### Calculated minimum direct gaps of crystals of space group R-3

This table collects calculated minimum direct gaps for 6 crystals of space group R-3, obtained with SCAN0 in VASP. All crystal structures had previously been relaxed using r2SCAN. Unlike the other columns, the mean atomic mass is not calculated but taken from the formula.

| crystal | minimum direct gap (eV) | mean atomic mass (u) |
|---|---|---|
| TiZnBr6 | 3.186 | 74 |
| La2MgSiO6 | 6.747 | 43 |
| La2CdSiO6 | 6.995 | 51 |
| La2ZnSiO6 | 7.043 | 47 |
| CaLa2SiO6 | 7.514 | 44 |
| TiZnF6 | 7.574 | 28 |

The largest minimum direct gap in the table belongs to TiZnF6, at 7.574 eV, and the smallest to TiZnBr6, at 3.186 eV. In general, the mean atomic mass is lower where the minimum direct gap is larger. Compared with La2MgSiO6, La2ZnSiO6 goes against the tendency. Its minimum direct gap is larger (7.043 eV against 6.747 eV), but its mean atomic mass is higher (47 u against 43 u).

A calculated result does not prove that a crystal can be made. Some of the crystals in this set exist only on paper.